**The mean nearest-neighbour distance and interlayer binding energy of sheets that contain sulfur**

Below, 10 sheets that contain sulfur are compared by their mean nearest-neighbour distance and interlayer binding energy, each calculated with r2SCAN+D3(BJ) as implemented in VASP.

```
crystal,form,mean nearest-neighbour distance (Å),binding energy of the two layers (J/m²)
In2SeS,"parallel, S over Se",2.583,0.151
SnS2,"turned 180°, S over S",2.566,0.162
GaInS2,"parallel, S over S",2.428,0.162
Bi2S3,"parallel, S over S",2.772,0.173
Bi2Te2S,"turned 180°, Te over Te",3.015,0.183
SnTeS,"turned 180°, Te over S",2.726,0.192
HfSeS,"parallel, Se over S",2.579,0.211
TaS2,"parallel, S over S",2.466,0.300
BiSbTe2S,"turned 180°, Te over Te",2.925,0.313
MoTeS,"parallel, Te over Mo",2.520,0.425
```

For these crystals, the mean nearest-neighbour distance and the interlayer binding energy appear to vary independently of each other. Splitting the table helps here: the 4 crystals that contain tellurium average 0.278 J/m² in interlayer binding energy, the remaining ones 0.193 J/m². The highest interlayer binding energy in the table belongs to MoTeS (0.425 J/m²), and the lowest to In2SeS (0.151 J/m²).